For 10 crystals of two elements, the net spin moments per atom were calculated in the unnamed plane-wave code at the HSE06 level and are listed in the table. Unlike the other columns, the mean atomic mass needs no calculation and follows from the formula.

| crystal | net moment per atom (μB) | mean atomic mass (u) |
|---|---|---|
| CoW (R-3m) | 0.98 | 121.39 |
| CrPt4 (I4/m) | 0.59 | 166.46 |
| Co2B (antifluorite) | 0.71 | 42.89 |
| TiCu7 (Fm-3m) | 0.25 | 61.59 |
| Mn3Si (Pm-3n) | 3.00 | 48.22 |
| GaNi3 (Cu3Au type) | 0.31 | 61.45 |
| AlFe (CsCl type) | 0.41 | 41.41 |
| Fe7Ru (Fm-3m) | 2.91 | 61.50 |
| NiPt (P4/mmm) | 0.74 | 126.89 |
| MnO (wurtzite) | 2.50 | 35.47 |

The net spin moment per atom and the mean atomic mass show no clear relation in this table. The net spin moment per atom is largest for Mn3Si and smallest for TiCu7, with values of 3.00 μB and 0.25 μB.